Crystals of space group P2_1/c that contain oxygen: calculated lattice parameter a and band gap

For this numerical experiment the lattice parameter a and band gap of 8 crystals of space group P2_1/c that contain oxygen were calculated with PBEsol, using CP2K 2026.2, and the results are collected in the following table.

| crystal | a (Å) | band gap (eV) |
|---|---|---|
| HfSnO4 | 5.81 | 2.180 |
| WO3 | 5.33 | 1.449 |
| TiGeO4 | 5.42 | 1.376 |
| GeSnO4 | 5.53 | 0.472 |
| SrBiO3 | 6.00 | 0.330 |
| TaMoO4 | 5.61 | 0.000 |
| TaNbO4 | 5.71 | 0.000 |
| Sr2HfNbO6 | 5.73 | 0.000 |

No evident connection between the band gap and the lattice parameter a can be read from the table.

Band gaps calculated with PBEsol are usually smaller than measured ones.